Calculated effective electron mass, minimum direct gap and volume per atom for crystals of space group Pm that contain oxygen

The table lists the effective electron mass, minimum direct gap and volume per atom of 15 crystals of space group Pm that contain oxygen. All values were calculated with PBEsol in GPAW.

| crystal | electron mass (mₑ) | minimum direct gap (eV) | volume per atom (Å³) |
|---|---|---|---|
| Rb2PNO6 | 1.149 | 3.043 | 19.336 |
| MgZnCd2O4 | 0.138 | 0.487 | 13.809 |
| KNaH2O2 | 0.486 | 2.881 | 13.139 |
| Pb2SeSO6 | 0.566 | 2.848 | 15.024 |
| Ba2SrTi3O9 | 0.643 | 2.320 | 12.460 |
| Mg2ZnCdO4 | 0.245 | 1.410 | 12.844 |
| SiGe2SnO8 | 0.253 | 1.708 | 9.715 |
| Hf2SiSnO8 | 0.427 | 2.767 | 11.266 |
| ZrTi3O8 | 1.623 | 3.183 | 17.505 |
| BaCaTi2O6 | 0.660 | 2.254 | 12.152 |
| Zr2SiGeO8 | 0.520 | 2.311 | 10.655 |
| SiGeSn2O8 | 0.236 | 1.490 | 10.363 |
| Na2PNO6 | 1.012 | 3.082 | 13.890 |
| CdSnH2O4 | 0.245 | 1.094 | 10.026 |
| Cs2PNO6 | 1.031 | 3.046 | 22.363 |

The largest minimum direct gap belongs to ZrTi3O8, at 3.183 eV. The smallest minimum direct gap belongs to MgZnCd2O4, at 0.487 eV. As a rule, the minimum direct gap is larger where the effective electron mass is larger. The rule is not strict. Compare BaCaTi2O6 and KNaH2O2. The effective electron mass of BaCaTi2O6 is larger: 0.660 mₑ against 0.486 mₑ. But its minimum direct gap is smaller: 2.254 eV against 2.881 eV. Rb2PNO6 and Na2PNO6 form a further exception. With 1.149 mₑ, Rb2PNO6 has a larger effective electron mass than Na2PNO6 with 1.012 mₑ. But the minimum direct gap of Rb2PNO6 is smaller: 3.043 eV for Rb2PNO6, 3.082 eV for Na2PNO6. Of the crystals listed, 3 contain cadmium. Mean minimum direct gap: 0.997 eV. Mean for the remainder: 2.578 eV.